Calculated volume per atom and Fermi velocity of crystals that contain mercury

The table covers 6 crystals that contain mercury. Their volume per atom and Fermi velocity were obtained from calculations with revTPSS in VASP. The column for mean atomic mass is derived from the formula alone.

```
crystal,structure,volume per atom (Å³),mean Fermi velocity (×10⁵ m/s),mean atomic mass (u)
HgPb,WC type,26.671,11.6,203.89
Ag2HgBi,F-43m,21.576,7.8,156.33
HgCdTe2,P-6m2,34.672,2.8,142.05
Ag2HgSn,F-43m,20.138,9.7,133.76
Ag2HgGe,F-43m,18.502,8.3,122.24
Ag2HgSi,F-43m,17.836,7.3,111.10
```

Across the table, mean atomic mass and volume per atom largely rise together. HgPb has a higher mean atomic mass than HgCdTe2, 203.89 u against 142.05 u, but a smaller volume per atom, 26.671 Å³ against 34.672 Å³. This runs against the trend. Within one group, the volume per atom rises with each heavier member of the series Ag2HgSi 17.836 Å³, Ag2HgGe 18.502 Å³, Ag2HgSn 20.138 Å³. HgCdTe2 marks the upper end of the volume per atom range with 34.672 Å³, and Ag2HgSi the lower end with 17.836 Å³.